Below you'll find 10 crystals of space group Cm with their volumes per atom. These are calculated values. The method was PBE+D3(BJ), run in the unnamed plane-wave code. Mean atomic mass needs no calculation here. The formula alone gives it.

```
crystal	volume per atom (Å³)	mean atomic mass (u)
Bi5SbTe8Se	32.72	151.1
ZrHfTe2Se2	26.69	113.8
Hf3Se5S	23.90	106.9
BiSb3Se5S	26.30	100.1
Nb3WTe3S5	20.87	83.8
TaNbWSe2S4	19.02	82.7
Mo3Se2S4	18.01	63.8
Ta2NiP3F3	16.03	63.4
VMo3SeS7	17.33	53.5
VWMo2O8	11.20	46.2
```

Bi5SbTe8Se has the largest volume per atom in the table, at 32.72 Å³. VWMo2O8 has the smallest, at 11.20 Å³. Crystals with a larger volume per atom mostly have a higher mean atomic mass as well. It is a tendency, not a strict rule. Against this, BiSb3Se5S has a larger volume per atom than Hf3Se5S (26.30 Å³ against 23.90 Å³). Its mean atomic mass, 100.1 u, is lower than that of Hf3Se5S, 106.9 u. Split the table by whether the crystals contain molybdenum. The 3 that do average 15.51 Å³ in volume per atom, the others 23.65 Å³.